## Formation energy, Poisson's ratio and band gap of crystals that contain phosphorus

What the table holds is the formation energy, Poisson's ratio and band gap of 10 crystals that contain phosphorus, and every value comes from a PBEsol calculation run in SIESTA.

```
crystal	formation energy (eV/atom)	Poisson's ratio	band gap (eV)
SnP (P-3m1)	0.0020	0.34	0.000
Mg2SiGeP4 (I-4)	-0.3341	0.31	1.340
AlP (NiAs type)	-0.4083	0.30	0.000
BaHg2P2 (P-3m1)	-0.5684	0.32	0.000
BaCd2P2 (P-3m1)	-0.6500	0.25	0.815
TaNbP2 (Imm2)	-1.0665	0.26	0.000
NbP (WC type)	-1.0977	0.25	0.000
ScP (rock salt)	-1.5855	0.23	0.000
Ca2PI (R-3m)	-1.6053	0.24	1.591
Ba2PBr (R-3m)	-1.7905	0.27	1.381
```

If we look down the Poisson's ratio column, SnP has the highest Poisson's ratio, 0.34, while ScP has the lowest Poisson's ratio, 0.23. Most of the time, the crystal with the higher Poisson's ratio is also the one with the higher formation energy. Not every pair fits. With 0.27, Ba2PBr has a higher Poisson's ratio than BaCd2P2 (0.25), and still its formation energy of −1.7905 eV/atom is lower than that of BaCd2P2, −0.6500 eV/atom.

Keep in mind that PBEsol tends to give band gaps smaller than the measured values.